# Calculated effective hole mass, effective electron mass and band gap of crystals of 5 elements

The table lists the effective hole mass, effective electron mass and band gap of 17 crystals of 5 elements, as calculated with LDA in CP2K 2026.2. The calculations were performed on structures previously relaxed at the PBEsol level. The mean atomic mass is not a result of the calculations but follows directly from the formula.

| crystal | mean atomic mass (u) | hole mass (mₑ) | electron mass (mₑ) | band gap (eV) |
|---|---|---|---|---|
| Mg4Si2GeSnN8 (P1) | 28.5 | 1.7 | 0.303 | 2.9 |
| LaScAl4Bi2O12 (P-42m) | 45.1 | 2.5 | 0.403 | 2.3 |
| LaYScBiO6 (Pm) | 57.8 | 2.2 | 0.994 | 1.8 |
| LaScAlBiO6 (Pm) | 51.6 | 2.5 | 1.007 | 1.8 |
| Sc2Zn2GaInO8 (Cm) | 38.1 | 1.9 | 0.257 | 1.7 |
| Sc2GaInB2N6 (C2) | 31.7 | 1.8 | 0.953 | 1.6 |
| ScAlGa2In2N6 (Cm) | 43.8 | 1.1 | 0.203 | 1.3 |
| Al5In2SbAsP5 (Cm) | 51.2 | 0.4 | 0.338 | 0.8 |
| Al2B2Sb2AsP (R3m) | 53.1 | 0.3 | 0.313 | 0.7 |
| Y2Sc4GaInN8 (Fmm2) | 40.9 | 0.4 | 0.259 | 0.6 |
| NaLaZn2Cd2P4 (Pm) | 64.1 | 0.2 | 0.224 | 0.6 |
| Al5In2Sb3AsP3 (Cm) | 64.1 | 0.3 | 0.107 | 0.5 |
| Al2Ga4SbAs4P (C2) | 65.4 | 0.1 | 0.049 | 0.5 |
| Zn8Cd2TeSeS8 (Pm) | 60.5 | 0.3 | 0.121 | 0.4 |
| Al5In2Sb4AsP2 (Cm) | 70.6 | 0.3 | 0.091 | 0.4 |
| NaLaZn3CdP4 (Pm) | 59.4 | 0.3 | 0.283 | 0.4 |
| Hg6Pb2Te6SeS (R3m) | 155.9 | 0.5 | 0.237 | 0.3 |

Of all entries, the effective electron mass is largest for LaScAlBiO6 (1.007 mₑ) and smallest for Al2Ga4SbAs4P (0.049 mₑ). Where the effective hole mass is larger, the effective electron mass is, as a rule, larger too. This tendency is not followed by ScAlGa2In2N6 and Al2B2Sb2AsP. Although ScAlGa2In2N6 has the larger effective hole mass (1.1 mₑ against 0.3 mₑ), its effective electron mass is smaller (0.203 mₑ against 0.313 mₑ). The mean effective electron mass amounts to 0.801 mₑ among the 3 crystals that contain bismuth and to 0.267 mₑ among the rest. Such calculations give no indication of whether every one of these crystals can be made, and some of them exist only on paper.